# Crystals of space group P-4m2 that contain antimony: mean nearest-neighbour distance and density

The 10 crystals of space group P-4m2 that contain antimony in the table are listed with their mean nearest-neighbour distance and density. These were obtained from calculations with PET-OMAD-S in UPET. The column of mean atomic mass is derived from the formula and is not a result of the calculations.

| crystal | mean atomic mass (u) | mean nearest-neighbour distance (Å) | density (g/cm³) |
|---|---|---|---|
| Ga2BiSb | 118 | 2.6780 | 6.50 |
| Al3GaSb4 | 80 | 2.6589 | 4.57 |
| Ga6BiSb5 | 103 | 2.6549 | 5.90 |
| GaAlSb2 | 85 | 2.6530 | 4.90 |
| AlGa3Sb4 | 90 | 2.6490 | 5.24 |
| Nb6GaSb | 94 | 2.6424 | 8.92 |
| In3CuSb2Se2 | 101 | 2.6288 | 5.80 |
| Nb2FeRuSb2 | 98 | 2.5821 | 8.97 |
| AlSb3P4 | 65 | 2.5401 | 4.24 |
| Al4SbP2N | 38 | 2.2546 | 3.35 |

A higher mean atomic mass generally goes with a higher density. Compare Ga2BiSb with Nb2FeRuSb2: the mean atomic mass is 118 u and 98 u, so Ga2BiSb has the higher mean atomic mass. The density of Ga2BiSb (6.50 g/cm³) is nevertheless lower than that of Nb2FeRuSb2 (8.97 g/cm³). Density equals mean atomic mass over volume per atom. For Ga2BiSb the mean atomic mass is larger than for Nb2FeRuSb2, but the volume per atom is also larger, 30.032 Å³ against 18.095 Å³, and by a greater factor. Hence Ga2BiSb is the less dense crystal. Mean density: 4.46 g/cm³ for the 5 crystals that contain aluminium, 7.22 g/cm³ for the rest. These results do not establish that each crystal can be made. Some of the structures exist only on paper.